## Mean nearest-neighbour distance, density of states near the Fermi level and Fermi velocity computed for a set of crystals of two elements

For 7 crystals of two elements, the mean nearest-neighbour distance, density of states near the Fermi level and Fermi velocity were calculated with WC in GPAW 26.7.0 and are given in the table.

| crystal | structure | mean nearest-neighbour distance (Å) | DOS within 0.2 eV of the Fermi level (states/eV per atom) | mean Fermi velocity (×10⁵ m/s) |
|---|---|---|---|---|
| YHg | R-3m | 3.1030 | 0.869 | 4.97 |
| LaH2 | fluorite | 2.4231 | 0.316 | 5.11 |
| NiAs | NiAs type | 2.4276 | 0.579 | 5.38 |
| AlAs | rock salt | 2.6303 | 0.403 | 7.55 |
| Cu2Pt | CdI2 type | 2.5473 | 0.363 | 8.13 |
| AlSb | Cmcm | 2.7967 | 0.339 | 8.28 |
| Ga2Au | antifluorite | 2.6463 | 0.311 | 11.25 |

The mean nearest-neighbour distance and the density of states near the Fermi level appear unrelated across these crystals. YHg has the largest mean nearest-neighbour distance in the set, 3.1030 Å, while LaH2 has the smallest mean nearest-neighbour distance, 2.4231 Å. Although LaH2 and NiAs are close in mean nearest-neighbour distance (2.4231 Å against 2.4276 Å), their densities of states near the Fermi level are 0.316 states/eV per atom and 0.579 states/eV per atom.